# Table of computed maximum gap near the Fermi level and distance to the site's neighbours for point defects in crystals that contain oxygen

Below we give the maximum gap near the Fermi level and distance to the site's neighbours for 9 point defects in crystals that contain oxygen, as calculated with LDA in GPAW.

```
crystal  crystal structure                                          defect  max. gap near the Fermi level (eV)  mean distance to neighbours (Å)
CsAlO2               Fd-3m                       N-doped, cell of 32 atoms                               3.595                           1.8215
ZnO            zinc blende                                         12.5% N                               0.595                           1.8927
SiO2              P4_2/mnm                      Pd-doped, cell of 24 atoms                               2.413                           1.9142
TaNbO5                P2/m                                            5% N                               1.563                           1.9473
Zn5CdO6               P3m1                                          20% Mg                               0.446                           1.9516
BaZrO3    cubic perovskite                                          25% Nb                               2.875                           2.0050
In2O3                 R-3c                      Sn-doped, cell of 40 atoms                               1.143                           2.0909
ZrO2                  Ccce  25% F, +1.5% biaxial strain in the (110) plane                               3.680                           2.2295
Bi2SeO2             I4/mmm                                          20% Te                               0.336                           3.5196
```

With 3.5196 Å, Bi2SeO2 with 20% Te reaches the largest distance to the site's neighbours of the set. N-doped CsAlO2 marks the other end with 1.8215 Å. We find no clear trend linking the maximum gap near the Fermi level to the distance to the site's neighbours across these crystals.